**The defect formation energy and density of states near the Fermi level of point defects in crystals that contain iridium**

Using PBEsol in VASP 6.6.1, the defect formation energy and density of states near the Fermi level were calculated for 7 point defects in crystals that contain iridium, and these values make up the table below.

```
crystal     crystal structure                                                                                        defect  defect formation energy (eV)  DOS within 0.4 eV of the Fermi level (states/eV per atom)
SrCaIr3O8                 R3m                                                           Ca-on-Ir antisite, cell of 26 atoms                         -4.29                                                        0.5
Ti2PdIrSi4                 Pm                                                           Ti-on-Ir antisite, cell of 32 atoms                         -0.13                                                        0.5
Ir6Ru                    C2/m                                         Ir vacancy (next to 11 Ir and 1 Ru), cell of 27 atoms                          2.10                                                        1.0
PaIr3                  P4/mmm           Ir vacancy (site 1 of 2), +2.4% biaxial strain in the (001) plane, cell of 31 atoms                          2.26                                                        0.6
CoIrSi4                  R-3m                                                   Si vacancy (10-fold site), cell of 23 atoms                          2.64                                                        0.4
IrMoO5                   Amm2  O vacancy (next to 1 Ir and 1 Mo), +1.2% biaxial strain in the (001) plane, cell of 27 atoms                          3.49                                                        0.4
SrIrP                   P2_13                                                                   P vacancy, cell of 23 atoms                          4.53                                                        0.4
```

The density of states near the Fermi level and the defect formation energy appear to be inversely linked, since a higher density of states near the Fermi level generally comes with a lower defect formation energy in this set. One exception can be seen when comparing the Ir vacancy in Ir6Ru with the Ca-on-Ir antisite in SrCaIr3O8. Although the Ir vacancy in Ir6Ru has the higher density of states near the Fermi level (1.0 states/eV per atom against 0.5 states/eV per atom), its defect formation energy of 2.10 eV is higher than that of the Ca-on-Ir antisite in SrCaIr3O8, which is -4.29 eV. Of all the crystals in the table, the P vacancy in SrIrP has the highest defect formation energy at 4.53 eV, while the Ca-on-Ir antisite in SrCaIr3O8 has the lowest defect formation energy at -4.29 eV. The defects are taken to be neutral, and their energies are given for atoms exchanged with the pure elements.